## Crystals of three elements and their mean nearest-neighbour distance and density

The table below lists the mean nearest-neighbour distance and density of 6 crystals of three elements, as calculated with PET-OMat-S in UPET 0.3.1.

| crystal | structure | mean nearest-neighbour distance (Å) | density (g/cm³) |
|---|---|---|---|
| NiSiC | half-Heusler | 2.194 | 5.05 |
| Mg2GaTl | F-43m | 3.103 | 5.83 |
| ThGaRh | P-62m | 2.814 | 10.79 |
| W2Mo5N7 | P-6m2 | 2.176 | 10.96 |
| PdPtSi | P-62m | 2.448 | 12.36 |
| Co2NiIr | P3m1 | 2.493 | 12.69 |

In these data the density shows no consistent dependence on the mean nearest-neighbour distance. For NiSiC the mean nearest-neighbour distance is 2.194 Å and for W2Mo5N7 it is 2.176 Å, nearly the same value, but the density is 5.05 g/cm³ for the former and 10.96 g/cm³ for the latter. The mean nearest-neighbour distance ranges from 2.176 Å for W2Mo5N7 to 3.103 Å for Mg2GaTl.